With PBE in the unnamed code, the densities were calculated for 8 crystals of space group Fm-3m that contain antimony. The table collects the results. The column for mean atomic mass comes straight from the formula of each crystal, not from the calculations.

| crystal | mean atomic mass (u) | density (g/cm³) |
|---|---|---|
| HgSb3 | 141 | 8.71 |
| InSb3 | 120 | 7.32 |
| In3Sb | 117 | 6.86 |
| GaSb3 | 109 | 7.04 |
| ZnSb3 | 108 | 7.09 |
| Li3Sb | 36 | 3.38 |
| Na3SbF6 | 30 | 2.95 |
| Li7Sb | 21 | 1.88 |

At the top end of the density range stands HgSb3 with 8.71 g/cm³. The bottom end is Li7Sb with 1.88 g/cm³. Across the table, a higher density is mostly found in crystals whose mean atomic mass is higher. For In3Sb and ZnSb3 the tendency is reversed: mean atomic mass 117 u against 108 u, density 6.86 g/cm³ against 7.09 g/cm³, so In3Sb has the higher mean atomic mass but the lower density. For In3Sb, the heavier atoms are outweighed by a larger volume per atom: 28.2 Å³ against 25.2 Å³ for ZnSb3. This is why In3Sb is the less dense of the two.